# Mean nearest-neighbour distance and effective electron mass in a set of crystals that contain zinc

The table gives the mean nearest-neighbour distance and effective electron mass of 12 crystals that contain zinc, all of which I computed at the PBE level using SIESTA.

| crystal | structure | mean nearest-neighbour distance (Å) | electron mass (mₑ) |
|---|---|---|---|
| MgZnSe2 | R-3m | 2.723 | 0.22 |
| HfZn2SnO6 | R3 | 2.045 | 0.28 |
| Mg3ZnCd2Se3S3 | Cm | 2.504 | 0.16 |
| ZnAlGaO4 | R3m | 1.953 | 0.25 |
| MgZnSiO4 | C2/m | 1.797 | 0.35 |
| Zn2SeS | R3m | 2.381 | 0.13 |
| MgZn2O3 | P3m1 | 1.998 | 0.22 |
| ScZnGaO4 | R3m | 1.995 | 0.33 |
| Zn2SeS | Cm | 2.385 | 0.14 |
| Mg3Zn2O5 | I4/mmm | 2.141 | 0.25 |
| Zn2Al3InO8 | R-3m | 1.972 | 0.28 |
| MgZnSn2O6 | Cm | 2.029 | 0.23 |

The effective electron mass ranges from 0.13 mₑ for Zn2SeS (R3m) to 0.35 mₑ for MgZnSiO4. I observe a tendency for the effective electron mass to decrease as the mean nearest-neighbour distance increases, with some exceptions. An exception: MgZnSe2 has a larger mean nearest-neighbour distance than Zn2SeS (R3m) (2.723 Å against 2.381 Å), yet its effective electron mass of 0.22 mₑ is larger than the 0.13 mₑ of Zn2SeS (R3m).